# Density and lattice parameter a for a set of crystals of space group P3m1 that contain carbon

Table entries give the density and lattice parameter a for 8 crystals of space group P3m1 that contain carbon. These values come from PBE calculations carried out in VASP 6.6.1.

```
crystal     density (g/cm³)   a (Å)
VWCO                   9.31  2.9751
TaWCO                 12.66  3.0306
NbWCO                  9.83  3.0453
VWSi2C4                6.15  3.1097
TiNb3Si2C6             4.90  3.2772
Nb2PC                  5.62  3.4075
VTlSnC                 7.71  3.4588
Si6Ge5C                3.77  3.8354
```

The lattice parameter a ranges from 2.9751 Å for VWCO to 3.8354 Å for Si6Ge5C. A higher density usually goes together with a smaller lattice parameter a in this table.

The tendency does not hold for VTlSnC and TiNb3Si2C6. Of the two, VTlSnC has the higher density, at 7.71 g/cm³ compared with 4.90 g/cm³. Its lattice parameter a, however, is larger: 3.4588 Å compared with 3.2772 Å. Among the 4 entries that contain tungsten, the mean lattice parameter a is 3.0402 Å. Among the other entries, it is 3.4947 Å. The series VWCO 2.9751 Å, NbWCO 3.0453 Å, TaWCO 3.0306 Å shows no steady trend in the lattice parameter a as one element moves down its group.

The calculations leave open whether all of these crystals can be made. Some exist only on paper.